This table gives the effective electron mass and minimum direct gap of 8 crystals of two elements as calculated with WC in GPAW.

| crystal | structure | electron mass (mₑ) | minimum direct gap (eV) |
|---|---|---|---|
| TeO2 | P4_12_12 | 0.88 | 2.99 |
| Ga2O3 | R-3c | 0.21 | 2.67 |
| SiGe | zinc blende | 0.27 | 1.54 |
| GeSe2 | I-42d | 0.51 | 1.54 |
| GaP | wurtzite | 0.17 | 1.25 |
| Ag3P | ReO3 type | 0.28 | 1.13 |
| InP | zinc blende | 0.04 | 0.54 |
| Na3P | ReO3 type | 0.17 | 0.49 |

Crystals with a larger minimum direct gap tend to have a larger effective electron mass as well. Ga2O3 and Ag3P go against this tendency: Ga2O3 has the larger minimum direct gap (2.67 eV against 1.13 eV), yet its effective electron mass is smaller, 0.21 mₑ against 0.28 mₑ.